Table of density of states near the Fermi level, mean nearest-neighbour distance and formation energy for crystals of two elements

The values of density of states near the Fermi level, mean nearest-neighbour distance and formation energy in this table are calculated, not measured. They come from PBE runs in the unnamed code for 15 crystals of two elements. The mean atomic mass is given for reference. It follows from the formula alone.

```
crystal	DOS within 0.2 eV of the Fermi level (states/eV per atom)	mean atomic mass (u)	mean nearest-neighbour distance (Å)	formation energy (eV/atom)
Ca3Hg2 (P4/mbm)	0.81	104	3.2492	-0.48
InCu (CsCl type)	0.41	89	2.8533	0.15
AgRe2 (Cmmm)	0.92	160	2.7130	0.64
PtSb2 (P-3m1)	0.59	146	2.7025	-0.32
IrRu2 (Immm)	1.00	131	2.6980	0.00
Cu3Sb (Pmmn)	0.32	78	2.6306	0.08
MnRu3 (Cmmm)	1.62	90	2.5732	0.40
NiPd (C2/m)	1.53	83	2.5481	0.03
Al2Cu (I4/mcm)	0.35	39	2.5337	-0.17
Ni3Pt (Fm-3m)	1.66	93	2.5202	0.05
Ta3Cu5 (P-6m2)	1.03	108	2.4896	0.36
CoCu (P2/m)	0.86	61	2.4636	0.14
Zr3C2 (P6_3/mmc)	0.22	60	2.2745	-0.77
NiS (R3m)	0.51	45	2.2537	-0.37
Li2F (CdI2 type)	0.14	11	2.0428	-1.87
```

The mean nearest-neighbour distance is largest for Ca3Hg2, with 3.2492 Å. It is smallest for Li2F, with 2.0428 Å. The mean nearest-neighbour distance and the mean atomic mass tend to rise together. Some crystals do not follow this. Cu3Sb has a larger mean nearest-neighbour distance than Ta3Cu5, at 2.6306 Å against 2.4896 Å. Yet its mean atomic mass is lower, at 78 u against 108 u. One more exception comes from Ca3Hg2 and PtSb2. Although the mean nearest-neighbour distance of Ca3Hg2 is larger at 3.2492 Å, compared with 2.7025 Å for PtSb2, the mean atomic mass of Ca3Hg2 is lower at 104 u, compared with 146 u for PtSb2. Al2Cu and Ta3Cu5 have nearly the same mean nearest-neighbour distance, at 2.5337 Å and 2.4896 Å. Their mean atomic mass differs clearly, at 39 u and 108 u.